Here we gather the calculated density of states near the Fermi level, lattice parameter b and lattice parameter c of 8 crystals of space group P2/m that contain selenium. Every value was obtained with rev-vdW-DF2 using VASP.

| crystal | DOS within 0.2 eV of the Fermi level (states/eV per atom) | b (Å) | c (Å) |
|---|---|---|---|
| NbFeSe2O2 | 0.571 | 3.159 | 5.7027 |
| ZrCrSe4 | 0.419 | 3.643 | 6.1468 |
| ZrMoSe4 | 0.619 | 3.516 | 6.1674 |
| HfPdSe4 | 0.275 | 3.752 | 6.1695 |
| ZrWSe4 | 0.547 | 3.518 | 6.1957 |
| ZrVSe4 | 0.540 | 3.574 | 6.2025 |
| PdWSe2S2 | 0.581 | 3.342 | 6.4045 |
| PdWSe4 | 0.592 | 3.507 | 6.5059 |

ZrMoSe4 stands out with a density of states near the Fermi level of 0.619 states/eV per atom, the highest in the table, while the density of states near the Fermi level of HfPdSe4, at 0.275 states/eV per atom, is the lowest. As a tendency, the crystals whose lattice parameter b is larger show a lower density of states near the Fermi level, even if a few do not fit. A counterexample is provided by ZrMoSe4, whose lattice parameter b of 3.516 Å is larger than the 3.159 Å of NbFeSe2O2, while its density of states near the Fermi level (0.619 states/eV per atom) is nevertheless higher than the 0.571 states/eV per atom of NbFeSe2O2. Along ZrCrSe4 0.419 states/eV per atom, ZrMoSe4 0.619 states/eV per atom, ZrWSe4 0.547 states/eV per atom, where only one element changes down its group, the density of states near the Fermi level changes direction along the way rather than moving steadily.